# Films that contain gallium: ionisation energy, band gap and electron affinity

The table we put together listed the ionisation energy, band gap and electron affinity of 16 films that contain gallium, all calculated with r2SCAN in VASP 6.6.1. Before any of this, the crystal structures had been relaxed with PBE.

\begin{tabular}{lrrrrr}
\hline
crystal & crystal structure & film & ionisation energy (eV) & band gap (eV) & electron affinity (eV) \\
\hline
GaAlN2(010) & Cm & 7.9 Å & 5.951 & 2.54 & 3.41 \\
Ga5Sb2As3(110) & – & 10 Å, Sb at the surface & 4.684 & 0.61 & 4.08 \\
GaIn3Sb4(010) & Cm & 11.6 Å & 4.747 & 0.73 & 4.02 \\
LiGaO2(110) & P4/mmm & 6.4 Å & 5.873 & 1.03 & 4.84 \\
GaAlP2(11-20) & R3m & 7.8 Å & 5.851 & 1.65 & 4.20 \\
Ga5As2P3(100) & I-4m2 & 7.9 Å & 5.397 & 1.40 & 4.00 \\
AlGaSbAs(11-20) & R3m & 10.6 Å & 5.074 & 0.79 & 4.28 \\
GaInN2(010) & Cm & 8.5 Å & 5.653 & 0.98 & 4.67 \\
GaN(10-10) & wurtzite & 8.4 Å & 5.884 & 1.83 & 4.05 \\
Al5Ga3In2N10(11-20) & – & 8 Å, In at the surface & 5.324 & 1.58 & 3.74 \\
Ga2AsN(11-20) & P3m1 & 5.4 Å & 5.284 & 0.74 & 4.54 \\
Al5GaSb6(010) & Cm & 19.8 Å & 4.989 & 0.93 & 4.06 \\
Ga3Sb2As(100) & Imm2 & 8.6 Å & 4.904 & 0.93 & 3.97 \\
Al2Ga2InAs5(010) & Cm & 8.2 Å & 5.392 & 1.45 & 3.94 \\
GaAlSb2(11-20) & R3m & 6.6 Å & 4.967 & 0.26 & 4.70 \\
Ga5As3P2(11-20) & R3m & 6.0 Å & 5.401 & 0.63 & 4.77 \\
\hline
\end{tabular}

The largest band gap in the table belonged to GaAlN2(010) (2.54 eV), and the smallest band gap belonged to GaAlSb2(11-20) (0.26 eV). On the whole, ionisation energy and band gap moved together here. Where the ionisation energy was higher, the band gap was mostly larger. Take Ga5As3P2(11-20) and Al5GaSb6(010). Ga5As3P2(11-20) had a higher ionisation energy (5.401 eV vs. 4.989 eV) but a smaller band gap (0.63 eV vs. 0.93 eV), which went against the trend. We saw the same thing again with GaInN2(010) and Al5Ga3In2N10(11-20). Of the two, GaInN2(010) had the higher ionisation energy (5.653 eV versus 5.324 eV), and still it had the smaller band gap, 0.98 eV versus 1.58 eV. The 6 crystals that contain antimony had a mean band gap of 0.71 eV, compared with 1.38 eV for the others.